Results for point defects in crystals that contain caesium: defect formation energy and maximum gap near the Fermi level

Below are calculated values for 17 point defects in crystals that contain caesium. The table gives the defect formation energy and maximum gap near the Fermi level, computed with PBE in GPAW 26.7.0.

```
crystal,crystal structure,defect,defect formation energy (eV),max. gap near the Fermi level (eV)
CsLiBr2,P4/nmm,"Li vacancy, cell of 31 atoms",3.763,4.3
CsCaF3,cubic perovskite,"Ca-on-Cs antisite, cell of 35 atoms",1.456,5.7
Cs2SnI6,Fm-3m,"Sn interstitial, cell of 37 atoms",-0.652,0.8
Cs2SrV4O12,P4/mmm,"Cs vacancy, cell of 37 atoms",5.040,2.6
Cs2SnCl6,Fm-3m,"Sn vacancy, cell of 35 atoms",6.864,0.9
Cs4I3Br,Im-3m,"O interstitial, cell of 33 atoms",0.519,2.7
CsAlO2,Fd-3m,"Al interstitial, cell of 33 atoms",6.076,1.7
CsRbClF,P4mm,"F vacancy, cell of 31 atoms",5.566,4.4
CsAlBr4,Pnma,"Br interstitial, cell of 25 atoms",0.717,2.8
CsGaS2,C2/c,"Ga vacancy, cell of 31 atoms",3.995,2.4
CsAuSe,Cmcm,"Cs vacancy, cell of 23 atoms",2.525,1.8
Cs2CdHgF6,Fm-3m,"Cs vacancy, cell of 29 atoms",5.516,2.0
CsI,CsCl type,"Cs interstitial, cell of 33 atoms",2.534,3.6
Cs2Te3,Cmc2_1,"Te vacancy (5-fold site), cell of 29 atoms",0.048,0.4
CsKBr2,R-3m,"Cs-on-K antisite, cell of 28 atoms",-0.034,4.3
CsH,CsCl type,"Cs interstitial, cell of 33 atoms",3.606,2.5
CsBr,I4/mmm,"Br interstitial, −1.5% biaxial strain in the (001) plane, cell of 33 atoms",1.210,3.7
```

The maximum gap near the Fermi level is largest for the Ca-on-Cs antisite in CsCaF3 (5.7 eV) and smallest for the Te vacancy in Cs2Te3 (0.4 eV). The defect formation energy does not follow the maximum gap near the Fermi level in any clear way here. The mean maximum gap near the Fermi level is 4.0 eV for the 3 crystals that contain fluorine, and 2.5 eV for the others.

We consider neutral defects only. Their energies assume that atoms are exchanged with the pure elements.